For 9 crystals of three elements, I calculated the density of states near the Fermi level and net spin moment per atom with LDA in Quantum ESPRESSO, and the results are in the table below. Keep in mind that the mean atomic mass comes from the formula, not from the calculations.

```
crystal     structure  mean atomic mass (u)  DOS within 0.2 eV of the Fermi level (states/eV per atom)  net moment per atom (μB)
TaMnGe4          C2/m                  87.7                                                        0.4                     0.145
HfTiSi   half-Heusler                  84.8                                                        1.9                     0.385
FeNiSe2         P-4m2                  68.1                                                        1.0                     0.190
LaCo2P2        I4/mmm                  63.7                                                        0.8                     0.000
MnFe2Ge       Heusler                  59.8                                                        1.0                     0.753
CoNiSi   half-Heusler                  48.6                                                        1.5                     0.319
AlFe3C          Pm-3m                  41.3                                                        1.1                     0.238
TiNbO4          I-4m2                  34.1                                                        0.7                     0.000
Li2CuO2          Immm                  21.9                                                        0.2                     0.175
```

Crystals with a higher density of states near the Fermi level mostly have a larger net spin moment per atom as well, though not in every case. Compare LaCo2P2 with Li2CuO2. The density of states near the Fermi level of LaCo2P2 is higher (0.8 states/eV per atom against 0.2 states/eV per atom), and still its net spin moment per atom of 0.000 μB is smaller than that of Li2CuO2, which is 0.175 μB. HfTiSi has the highest density of states near the Fermi level in the table, at 1.9 states/eV per atom, and Li2CuO2 the lowest, at 0.2 states/eV per atom.